We calculated the maximum atomic spin moment and gap between filled and empty levels of 7 point defects in crystals that contain strontium. The method was LAK, and the runs were done in VASP. The structures were relaxed beforehand. That was done with PBEsol.

```
crystal,crystal structure,defect,max. spin moment of an atom (μB),gap between filled and empty levels (eV)
Sr2SnS4,Ama2,12.5% Cl,0.35,0.66
BaSrTi2O6,Cm,"Fe-doped, cell of 30 atoms",3.48,0.00
BaSrZrTiO6,F-43m,16.7% N,0.57,0.06
SrCu2O2,I4_1/amd,25% Co,1.97,1.59
Sr2AlSbO6,Fm-3m,"Sb vacancy, cell of 39 atoms",0.49,0.00
Sr2PdO3,Immm,"Au-doped, cell of 30 atoms",0.31,0.09
Ba2SrSn3O9,P4/mmm,"Ga-doped, cell of 30 atoms",0.15,0.00
```

Does the gap between filled and empty levels follow the maximum atomic spin moment? In this table, not in any clear way. Take the 3 crystals that contain barium as one group. Their gap between filled and empty levels averages 0.02 eV. Everything else averages 0.59 eV.